The table lists the net spin moment per atom and density of states near the Fermi level of 8 crystals that contain iron. All values were calculated with WC in FLEUR. Before these calculations, the structures had been relaxed with PBE.

| crystal | net moment per atom (μB) | DOS within 0.2 eV of the Fermi level (states/eV per atom) |
|---|---|---|
| MnFe4Co3 (Cmm2) | 2.071 | 1.1 |
| MnFe3Ni4 (I4/mmm) | 1.669 | 1.0 |
| MnFe2Co (Pmmm) | 2.004 | 0.9 |
| Fe2Co2NiPd3 (P2/m) | 1.413 | 0.9 |
| Fe2Ni2PdPt3 (Pmm2) | 1.158 | 0.9 |
| MnFeCoPt (Pmmm) | 2.154 | 0.8 |
| FeCo (CsCl type) | 2.244 | 0.7 |
| FeMoB2 (I4_1md) | 0.431 | 0.5 |

No clear trend links the net spin moments per atom to the densities of states near the Fermi level in these data. The density of states near the Fermi level is highest for MnFe4Co3, at 1.1 states/eV per atom, and lowest for FeMoB2, at 0.5 states/eV per atom. Whether all of these crystals can be made is not answered by such calculations. Some exist only on paper.